### Exercise: minimum direct gaps across crystals of three elements

The table below lists the calculated minimum direct gaps of 9 crystals of three elements, obtained with G0W0@PBE in VASP. Structural relaxation was not part of these runs: it had been done before with PBEsol. The mean atomic mass is not a calculated result: it follows directly from the formula.

| crystal | structure | mean atomic mass (u) | minimum direct gap (eV) |
|---|---|---|---|
| Ga2InN3 | P3m1 | 49.38 | 1.13 |
| GaIn2P3 | Imm2 | 65.38 | 1.55 |
| TiPtSi | half-Heusler | 90.34 | 2.38 |
| ScCuS2 | P3m1 | 43.16 | 2.59 |
| Ti3SiO8 | P2/m | 24.97 | 3.17 |
| NbAlO4 | P2_1/c | 30.65 | 3.39 |
| SnSiO4 | P2_12_12 | 35.13 | 4.48 |
| RbLiS | P4/nmm | 41.49 | 4.69 |
| YAlO3 | P6_3/mmc | 32.78 | 5.92 |

Next, set minimum direct gap against mean atomic mass. On the whole, the crystals with a larger minimum direct gap are those with a lower mean atomic mass. Against the tendency, RbLiS combines a larger minimum direct gap than Ti3SiO8 (4.69 eV against 3.17 eV) with a mean atomic mass that is higher (41.49 u against 24.97 u). TiPtSi and Ga2InN3 do not follow the tendency either. Here TiPtSi has the larger minimum direct gap, at 2.38 eV against 1.13 eV for Ga2InN3, while its mean atomic mass is higher, with 90.34 u against 49.38 u. The minimum direct gap ranges from 1.13 eV for Ga2InN3 up to 5.92 eV for YAlO3.